# Crystals that contain oxygen and their band gaps

Below are 14 crystals that contain oxygen with their band gaps. The values come from calculations with LDA, run in VASP. The crystal structures were relaxed beforehand with a different method, r2SCAN. Note on the mean atomic mass: it is taken from the formula. It was not calculated.

| crystal | structure | mean atomic mass (u) | band gap (eV) |
|---|---|---|---|
| SrTiGa2O6 | P4/mmm | 37 | 0.31 |
| KLaHf2O6 | Amm2 | 63 | 3.38 |
| SrCaTi2O6 | I-42m | 32 | 2.07 |
| LaLuTi2O6 | I-42m | 51 | 0.00 |
| MnCr2O4 | spinel | 32 | 0.62 |
| Ta2O5 | Pmmn | 63 | 2.24 |
| YScTa2O8 | P2 | 52 | 4.07 |
| CaTiO3 | R-3 | 27 | 3.60 |
| Sr2Ti2Sb2OF2 | I4/mmm | 63 | 0.00 |
| TiSi3O8 | P2/m | 22 | 1.06 |
| TiAl2PbO6 | P4/mmm | 41 | 0.47 |
| SiO2 | I4/mmm | 20 | 5.32 |
| Nb2O5 | Pmmn | 38 | 2.22 |
| CaRu2O6 | P-31m | 38 | 0.00 |

The band gap varies without a clear pattern as the mean atomic mass changes.